**Point defects in crystals that contain copper: calculated change in volume per atom, density of states near the Fermi level and distance to the site's neighbours**

We calculated the change in volume per atom, density of states near the Fermi level and distance to the site's neighbours of 9 point defects in crystals that contain copper using PBEsol as implemented in the unnamed plane-wave code, and the results are collected in the following table.

| crystal | crystal structure | defect | change in volume (%) | DOS within 0.4 eV of the Fermi level (states/eV per atom) | mean distance to neighbours (Å) |
|---|---|---|---|---|---|
| In4CuAg | I422 | 25% Mg | 1.074 | 0.371 | 2.8783 |
| Al3Cu | C2/m | 3.33% Ga | -0.051 | 0.349 | 2.7873 |
| Cu3AsS4 | I-42m | I-doped, cell of 32 atoms | 3.074 | 0.354 | 2.6884 |
| Cu3AuSn4 | P-3m1 | 25% Ge | -3.996 | 0.333 | 2.6852 |
| TiAlCu2 | Heusler | Cd-doped, cell of 32 atoms | 0.972 | 0.438 | 2.6576 |
| Al2Cu | I4/mcm | 12.5% Ta | 3.912 | 0.382 | 2.6522 |
| CuPd | CsCl type | 12.5% Pt | 2.221 | 0.822 | 2.6307 |
| Cu | fcc | Ta-doped, cell of 27 atoms | 2.773 | 0.440 | 2.5752 |
| NiCu | R-3m | 12.5% Li | 0.346 | 0.819 | 2.4863 |

A smaller distance to the site's neighbours is mostly found in crystals whose density of states near the Fermi level is higher. This trend does not hold for every pair, however. Of In4CuAg with 25% Mg and Cu3AuSn4 with 25% Ge, In4CuAg with 25% Mg has the higher density of states near the Fermi level (0.371 states/eV per atom against 0.333 states/eV per atom), yet its distance to the site's neighbours (2.8783 Å) is larger than that of Cu3AuSn4 with 25% Ge (2.6852 Å). The density of states near the Fermi level is highest for CuPd with 12.5% Pt (0.822 states/eV per atom) and lowest for Cu3AuSn4 with 25% Ge (0.333 states/eV per atom).